# Crystals that contain sulfur: formation energy, density and mean nearest-neighbour distance

Here you will find calculated values of the formation energy, density and mean nearest-neighbour distance for 8 crystals that contain sulfur. The calculations were done with MACE-MPA-0+D3(BJ) in MACE 0.3.16.

| crystal | formation energy (eV/atom) | density (g/cm³) | mean nearest-neighbour distance (Å) |
|---|---|---|---|
| AuSO3 (P2_1/m) | -0.589 | 6.4 | 1.668 |
| YAlS3 (R32) | -1.596 | 3.4 | 2.472 |
| Na2S (antifluorite) | -1.188 | 1.9 | 2.800 |
| Nb2ZnCdS7 (C2) | -0.639 | 3.7 | 2.314 |
| Hg2SO4 (P2/c) | -1.152 | 6.8 | 1.696 |
| GeS2 (Ibam) | -0.391 | 3.0 | 2.249 |
| TiSnS4 (P3m1) | -0.934 | 4.0 | 2.499 |
| BaTiSO2 (Pmm2) | -2.686 | 4.7 | 2.177 |

The density ranges from 1.9 g/cm³ for Na2S to 6.8 g/cm³ for Hg2SO4. In most cases, a crystal whose density is higher has a mean nearest-neighbour distance that is smaller, although there are exceptions. TiSnS4 and GeS2 go against this tendency. The density of TiSnS4 (4.0 g/cm³) is higher than that of GeS2 (3.0 g/cm³), yet its mean nearest-neighbour distance (2.499 Å) is larger than the mean nearest-neighbour distance of GeS2 (2.249 Å). The mean density is 6.0 g/cm³ for the 3 crystals that contain oxygen and 3.2 g/cm³ for all the others.